# Calculated volume per atom, lattice parameter c and minimum direct gap of crystals of space group P-4m2 that contain oxygen

This table collects calculated volume per atom, lattice parameter c and minimum direct gap for 6 crystals of space group P-4m2 that contain oxygen. The calculations were carried out in CP2K 2026.2 with optB88-vdW. The mean atomic mass was not calculated but simply worked out from each formula.

| crystal | mean atomic mass (u) | volume per atom (Å³) | c (Å) | minimum direct gap (eV) |
|---|---|---|---|---|
| YTaO4 | 55.6 | 11.5 | 5.39 | 2.8 |
| LaTaO4 | 64.0 | 12.7 | 5.77 | 2.7 |
| ScTaO4 | 48.3 | 10.6 | 5.20 | 3.0 |
| LuTaO4 | 70.0 | 11.2 | 5.34 | 2.7 |
| ZrHfO4 | 55.6 | 11.2 | 5.21 | 4.3 |
| TaAlO4 | 45.3 | 9.9 | 5.18 | 3.1 |

In the series ScTaO4 3.0 eV, YTaO4 2.8 eV, LaTaO4 2.7 eV, only one element changes, moving down its group, and the minimum direct gap falls at each step. Crystals whose mean atomic mass is higher mostly turn out to have a smaller minimum direct gap. One exception concerns ZrHfO4 and ScTaO4. The mean atomic mass is higher for ZrHfO4 (55.6 u) than for ScTaO4 (48.3 u), while the minimum direct gap of ZrHfO4, at 4.3 eV, is larger than that of ScTaO4, at 3.0 eV.